### Computed surface energy and mean nearest-neighbour distance of films with (100) faces

Each row holds one of 10 films with (100) faces. The columns give surface energy and mean nearest-neighbour distance. The values come from calculations with MACE-MPA-0+D3(BJ) in MACE.

```
crystal,crystal structure,film,surface energy (J/m²),mean nearest-neighbour distance (Å)
HgTe(100),zinc blende,4.6 Å,0.240,2.79
In2SeS(100),Pmn2_1,8.1 Å,0.348,2.62
PbSbS2Br(100),C2/m,20.5 Å,0.395,2.69
CdAg2SiTe4(100),I-42m,6.3 Å,0.418,2.62
Al2O3(100),C2/m,17.4 Å,0.977,1.79
TiO2(100),P4_2/mnm,13.8 Å,1.026,1.88
Sr2TaGaO6(100),I4/m,11.1 Å,1.445,2.04
HfO2(100),rutile,7.2 Å,1.460,2.01
P3N5(100),Imm2,5.2 Å,2.688,1.56
Mg4ZnO5(100),C2/m,4.3 Å,3.296,1.89
```

The surface energy ranges from 0.240 J/m² for HgTe(100) to 3.296 J/m² for Mg4ZnO5(100). In most pairs of crystals, the one with the higher surface energy has the smaller mean nearest-neighbour distance. The tendency fails for HfO2(100) and Al2O3(100). The surface energy is 1.460 J/m² for HfO2(100) and 0.977 J/m² for Al2O3(100). The mean nearest-neighbour distance is 2.01 Å for HfO2(100) and 1.79 Å for Al2O3(100), so that of HfO2(100) is larger.